Computed c-axis product of resistivity and mean free path and density of states near the Fermi level of crystals of space group P-6m2

All values in the following table come from PBEsol calculations in the unnamed code and give the c-axis product of resistivity and mean free path and density of states near the Fermi level of 9 crystals of space group P-6m2.

| crystal | c-axis product of resistivity and mean free path (×10⁻¹⁶ Ω m²) | DOS within 0.2 eV of the Fermi level (states/eV per atom) |
|---|---|---|
| IrRu3 | 5.708 | 0.75 |
| VRuGe | 5.901 | 0.74 |
| TaRuGe | 6.142 | 0.49 |
| NbRuGe | 6.244 | 0.50 |
| TiTaC2 | 7.480 | 0.29 |
| Mo2SbP | 7.726 | 0.61 |
| TiCu2Mo | 10.168 | 0.91 |
| In2Ni3Pd | 15.329 | 0.86 |
| TiTa2N3 | 94.042 | 0.43 |

Knowing the density of states near the Fermi level of a crystal here does not tell you much about its c-axis product of resistivity and mean free path, since the two are not related in any obvious way. The series VRuGe 5.901 ×10⁻¹⁶ Ω m², NbRuGe 6.244 ×10⁻¹⁶ Ω m², TaRuGe 6.142 ×10⁻¹⁶ Ω m² replaces one element by the next heavier one in its group, but the c-axis product of resistivity and mean free path neither rises nor falls all the way.